## Calculated band gaps for crystals of space group R-3

We calculated the band gaps of 9 crystals of space group R-3 with mBJ, using VASP. The table shows the results. The crystal structures had been relaxed with PBE before these calculations. The mean atomic mass was not calculated with the method above. It follows from the chemical formula.

| crystal | mean atomic mass (u) | band gap (eV) |
|---|---|---|
| KAsF6 | 29 | 7.929 |
| CaSnB2O6 | 28 | 5.301 |
| SrSnB2O6 | 32 | 5.225 |
| MgSnB2O6 | 26 | 5.105 |
| Na2TaNbO6 | 42 | 3.248 |
| ZnSnO3 | 46 | 3.017 |
| TaNbH2O6 | 37 | 3.003 |
| TaAg2SbO6 | 61 | 1.889 |
| Mn3TeO6 | 39 | 1.423 |

As a tendency, the mean atomic mass decreases as the band gap increases, so crystals with a larger band gap mostly show a lower mean atomic mass. KAsF6 and MgSnB2O6 break the pattern. The band gap is 7.929 eV for KAsF6 and 5.105 eV for MgSnB2O6, yet the mean atomic mass of KAsF6, 29 u, is higher than the 26 u of MgSnB2O6.